Listed below are minimum optical phonon frequency, maximum zone-centre phonon frequency without LO shift and mean nearest-neighbour distance for 15 crystals of space group F-43m. None of the values is measured, since all come from PBEsol calculations in VASP 6.6.1.

```
crystal     min. optical phonon at Γ (cm⁻¹)  max. phonon at Γ, no LO shift (cm⁻¹)  mean nearest-neighbour distance (Å)
Na2ZnGe                               117.5                                   214                                 2.91
TaNbW2                                162.9                                   237                                 2.78
Mg2CuSn                                51.0                                   253                                 2.91
MnCoRhGe                              205.3                                   256                                 2.53
CoNi2Cu                               206.2                                   276                                 2.40
LiMgAuSn                              103.0                                   303                                 2.86
Li2MgCd                               161.1                                   337                                 2.90
HfAl2Ru                               151.3                                   339                                 2.72
LiGaAgPt                              132.7                                   352                                 2.68
LiMgRhSn                              148.2                                   372                                 2.75
Li2InIr                               152.3                                   391                                 2.70
MgAl4PbO8                             144.5                                   802                                 1.97
Mg4TiSiO8                             185.4                                   803                                 1.83
BaTaSbO6                              127.3                                   884                                 2.07
CaLiNbSnO6                           −209.3                                   908                                 2.13
```

In most cases, a higher maximum zone-centre phonon frequency without LO shift goes with a smaller mean nearest-neighbour distance. LiMgRhSn runs against this tendency when compared with CoNi2Cu. Its maximum zone-centre phonon frequency without LO shift is higher, with 372 cm⁻¹ as opposed to 276 cm⁻¹. Its mean nearest-neighbour distance, however, is larger, with 2.75 Å as opposed to 2.40 Å. In the table, a negative phonon frequency denotes an imaginary frequency. Such a frequency shows that the structure is not stable in this form.